Point defects in crystals that contain oxygen: calculated gap between filled and empty levels and maximum atomic spin moment

For 9 point defects in crystals that contain oxygen, the table shows the gap between filled and empty levels and maximum atomic spin moment. These were obtained from LDA calculations in VASP 6.6.1. The crystal structures had been relaxed with PBEsol before these calculations.

```
crystal    crystal structure                                      defect  gap between filled and empty levels (eV)  max. spin moment of an atom (μB)
Y2O3                    Ia-3                  Au-doped, cell of 40 atoms                                     0.481                             0.816
GeO2                P4_2/mnm                   N-doped, cell of 24 atoms                                     0.330                             0.534
ZrHf3O8                P-4m2  Hf vacancy (site 2 of 2), cell of 47 atoms                                     0.025                             0.496
Al3InO6                   R3                                     8.33% N                                     0.079                             0.484
HfTi3O8                   Cm                   N-doped, cell of 36 atoms                                     0.197                             0.409
ScAl3O6                   R3                Sc vacancy, cell of 39 atoms                                     0.000                             0.372
Ba2ZrTiO6               P4mm                  As-doped, cell of 40 atoms                                     0.000                             0.318
LiNbO3                   R-3                  Pb-doped, cell of 40 atoms                                     0.000                             0.275
Ba4Nb2O9              P6_3/m                   K-doped, cell of 30 atoms                                     0.000                             0.101
```

Most crystals with a larger gap between filled and empty levels also have a larger maximum atomic spin moment. The rule is not strict. N-doped HfTi3O8 and the Hf vacancy in ZrHf3O8 go against this tendency. The gap between filled and empty levels of N-doped HfTi3O8 is larger, 0.197 eV against 0.025 eV. Yet its maximum atomic spin moment is smaller, 0.409 μB against 0.496 μB.